## Results for crystals of space group Pmm2: lattice thermal conductivity at 300 K, band gap and lattice parameter a

The table lists the lattice thermal conductivity at 300 K, band gap and lattice parameter a of 6 crystals of space group Pmm2, which we calculate with PBEsol in VASP 6.6.1. The formula fixes the mean atomic mass, so this column is not a calculated result.

| crystal | lattice thermal conductivity at 300 K (W/(m K)) | band gap (eV) | mean atomic mass (u) | a (Å) |
|---|---|---|---|---|
| Si7Ge | 51 | 0.406 | 33.65 | 3.8660 |
| Al3GaAsP3 | 37 | 1.271 | 39.81 | 3.9016 |
| Ga4SbAsP2 | 22 | 0.358 | 67.19 | 4.0021 |
| GaIn3As4 | 14 | 0.000 | 89.23 | 4.2264 |
| MgZn5Se6 | 12 | 1.389 | 68.75 | 4.0186 |
| GaIn5BiP5 | 4 | 0.000 | 83.97 | 4.1856 |

The table shows a tendency for the lattice thermal conductivity at 300 K to decrease as the mean atomic mass increases. GaIn3As4 departs from this tendency. Its mean atomic mass is higher than that of MgZn5Se6 (89.23 u against 68.75 u), but its lattice thermal conductivity at 300 K is higher (14 W/(m K) against 12 W/(m K)). Si7Ge gives the highest lattice thermal conductivity at 300 K, 51 W/(m K). At the other end, GaIn5BiP5 gives 4 W/(m K).